### Point defects in crystals that contain hafnium: maximum atomic spin moment, gap between filled and empty levels and defect formation energy

The table lists the maximum atomic spin moment, gap between filled and empty levels and defect formation energy of 10 point defects in crystals that contain hafnium, calculated with PBEsol in SIESTA.

| crystal | crystal structure | defect | max. spin moment of an atom (μB) | gap between filled and empty levels (eV) | defect formation energy (eV) |
|---|---|---|---|---|---|
| HfO2 | P4_2/nmc | Hf vacancy, cell of 23 atoms | 0.629 | 0.14 | 16.7 |
| Hf3GeO8 | P-4m2 | Hf vacancy (site 2 of 2), cell of 23 atoms | 0.578 | 0.02 | 16.2 |
| ZrHfSi2O8 | I-4m2 | Si vacancy (site 1 of 2), cell of 35 atoms | 0.807 | 0.00 | 14.8 |
| ZrHfO4 | P-4m2 | Zr vacancy, cell of 23 atoms | 0.635 | 0.15 | 16.6 |
| Hf2SiGeO8 | I-4 | Hf vacancy (site 2 of 2), cell of 23 atoms | 0.863 | 0.00 | 17.4 |
| Ca6HfO8 | Fm-3m | Ca vacancy, cell of 29 atoms | 0.269 | 0.00 | 9.2 |
| HfSnO4 | Cm | Sn vacancy (site 2 of 2), cell of 35 atoms | 0.948 | 0.11 | 11.3 |
| HfSiO4 | I4_1/a | Si vacancy, cell of 23 atoms | 0.715 | 0.38 | 13.9 |
| Zr2HfSiO8 | I-4 | Zr vacancy (4-fold site), cell of 23 atoms | 0.655 | 0.06 | 16.5 |
| ZrHfSO3 | Pmm2 | Zr interstitial, cell of 25 atoms | 0.002 | 0.00 | 0.2 |

Gap between filled and empty levels and defect formation energy show no consistent trend with respect to each other here. Defect energies are for neutral defects, with atoms exchanged against the pure elements.